Crystals that contain hafnium: density and mean nearest-neighbour distance

We calculated the density and mean nearest-neighbour distance of 18 crystals that contain hafnium. The method was SevenNet-l3i5, and the program was SevenNet 0.13.0. Note one point about the mean atomic mass. It is taken from the formula, not calculated.

| crystal | mean atomic mass (u) | density (g/cm³) | mean nearest-neighbour distance (Å) |
|---|---|---|---|
| Hf2MnCo (Heusler) | 118 | 12.5 | 2.727 |
| ZrHf3Se8 (I-42m) | 105 | 7.3 | 2.692 |
| Hf4Co7Ge6 (Im-3m) | 92 | 10.7 | 2.513 |
| HfCo3 (Cu3Au type) | 89 | 11.4 | 2.636 |
| Hf2NbN3 (Immm) | 82 | 11.9 | 2.236 |
| ScHfSiGe (Pmn2_1) | 81 | 7.3 | 2.653 |
| HfNbAlC (P6_3mc) | 78 | 8.2 | 2.385 |
| HfSnS4 (I4_1/a) | 71 | 5.5 | 2.513 |
| SrCaHf2O6 (P4/mmm) | 58 | 6.9 | 2.231 |
| Sr2HfSnO6 (Fm-3m) | 57 | 6.7 | 2.233 |
| ZrHf2TiO8 (P2/m) | 52 | 7.0 | 2.051 |
| Zr2HfTiS4O4 (C2) | 50 | 4.5 | 2.120 |
| HfTiNbVSi8 (Cm) | 50 | 5.6 | 2.501 |
| ZrHfGeSnO8 (Pm) | 49 | 6.7 | 2.020 |
| HfNb3O8 (P-42m) | 49 | 7.3 | 2.037 |
| Sr3HfTi2O9 (P4/mmm) | 45 | 5.8 | 2.145 |
| Zr2HfTiO8 (C222) | 45 | 5.3 | 2.030 |
| HfTi3O8 (P-42m) | 38 | 6.0 | 1.912 |

Crystals with a larger mean nearest-neighbour distance mostly have a higher mean atomic mass as well. There are exceptions. SrCaHf2O6 and HfTiNbVSi8 are a counterexample. With 2.501 Å against 2.231 Å, HfTiNbVSi8 has the larger mean nearest-neighbour distance. But its mean atomic mass is lower: 50 u, against 58 u for SrCaHf2O6. The mean nearest-neighbour distance ranges from 1.912 Å for HfTi3O8 to 2.727 Å for Hf2MnCo.